Crystals that contain oxygen: band gaps

We calculated the band gaps of 8 crystals that contain oxygen. The method was PBEsol, and the program was FLEUR. The crystal structures were relaxed beforehand with PBE. The mean atomic mass is derived from the formula of each crystal. It is not an output of the calculations. PBEsol usually underestimates band gaps compared with measurement.

```
crystal     structure  band gap (eV)  mean atomic mass (u)
Li2TaNbO6      P4/mmm            1.5                  38.4
FeNiO2           P3m1            0.0                  36.6
BaSrHfTiO6       Pmmm            2.3                  54.7
NbRuPb2O6      P4/mmm            0.0                  70.4
Y4TeSeO4         Cmmm            1.6                  62.6
DyBi2IO4       P4/mmm            0.0                  96.4
BaSrHfTiO6         Cm            2.8                  54.7
Li2TaCo3O8       R-3m            0.8                  35.7
```

Within this set, the mean atomic mass does not follow the band gap in any evident way.